Below are 12 point defects in crystals that contain nickel with their defect formation energy and maximum shift of a host atom. The values come from calculations with PBEsol, run in the unnamed code.

```
crystal,crystal structure,defect,defect formation energy (eV),max. shift of a host atom (Å)
FeNiB,Ima2,"Ni-on-Fe antisite, cell of 24 atoms",-0.1,0.039
Ni3PtSi4,Pm,"Si-on-Ni antisite (site 2 of 3), cell of 32 atoms",2.7,0.156
SrGa2NiPt,P4/nmm,"Sr interstitial, cell of 31 atoms",3.1,2.311
NbNi3,Pmmn,"Ni vacancy (site 1 of 2), cell of 31 atoms",1.7,0.068
NiRhAs,P4/nmm,"Rh vacancy, cell of 23 atoms",1.0,0.143
ZrNi3,P6_3/mmc,"Ni vacancy, cell of 23 atoms",1.7,0.087
NiCN2,Cmcm,"Ni vacancy, cell of 31 atoms",0.9,0.168
CoNi2S4,spinel,"Co interstitial, cell of 29 atoms",0.1,0.278
CoNiSi2,Pmc2_1,"Si vacancy (next to 2 Co, 4 Ni and 2 Si), cell of 31 atoms",3.3,0.142
SrZrNi4P4,C2/m,"O interstitial, cell of 31 atoms",-0.8,0.618
Ni8Ge,I4/mmm,"H interstitial, cell of 28 atoms",-0.2,0.035
Al3Ni,Cmmm,"Ni vacancy, cell of 47 atoms",1.6,0.104
```

The defect formation energy varies without a clear pattern as the maximum shift of a host atom changes. We treat neutral defects only. The energies assume exchange of atoms with the pure elements.